## Calculated ionisation energy, electron affinity and minimum direct gap of films with (001) faces

The table below lists the ionisation energy, electron affinity and minimum direct gap of 15 films with (001) faces, as calculated with PBE0@PBE in GPAW 26.7.0. The geometries were not relaxed with the method used here but beforehand with r2SCAN.

| crystal | crystal structure | film | ionisation energy (eV) | electron affinity (eV) | minimum direct gap (eV) |
|---|---|---|---|---|---|
| Li4HN(001) | I4_1/a | 4.9 Å | 3.68 | 1.008 | 2.7 |
| KHgS(001) | C2/m | 14.2 Å | 3.85 | 1.469 | 2.6 |
| C(001) | Ia-3 | 4.5 Å, H-capped | 4.98 | 0.571 | 4.4 |
| LiH(001) | rock salt | 10.1 Å | 5.08 | 1.182 | 4.4 |
| PbSe(001) | rock salt | 9.3 Å | 5.11 | 3.249 | 1.9 |
| BaSe(001) | rock salt | 6.7 Å | 5.18 | 1.431 | 3.7 |
| Ge(001) | diamond | 8.5 Å, H-capped | 5.45 | 2.736 | 2.7 |
| MgGeO2(001) | Pnma | 15.1 Å | 6.10 | 3.117 | 3.0 |
| MgO(001) | rock salt | 10.5 Å | 6.89 | 0.980 | 5.9 |
| TaNO(001) | C2/m | 6.4 Å | 7.19 | 3.193 | 4.0 |
| BaCl2(001) | Pnma | 18.7 Å | 7.96 | 0.840 | 7.1 |
| NaCl(001) | rock salt | 14.0 Å | 8.14 | 0.972 | 7.2 |
| SnO2(001) | P4_2/mnm | 8.0 Å | 8.17 | 5.283 | 2.9 |
| CsClO4(001) | F-43m | 4.0 Å | 8.57 | 0.726 | 7.9 |
| HfO2(001) | Pbca | 10.1 Å | 8.82 | 2.619 | 6.2 |

Looking down the column for electron affinity, we find the largest value for SnO2(001) (5.283 eV) and the smallest for C(001) (0.571 eV). Crystals with a larger electron affinity mostly have a smaller minimum direct gap. The tendency has exceptions. One is TaNO(001), which has a larger electron affinity than Li4HN(001) (3.193 eV against 1.008 eV) but a minimum direct gap of 4.0 eV, larger than the 2.7 eV of Li4HN(001). Among the crystals listed, 3 contain chlorine. Their electron affinity averages 0.846 eV, compared with 2.236 eV for the others.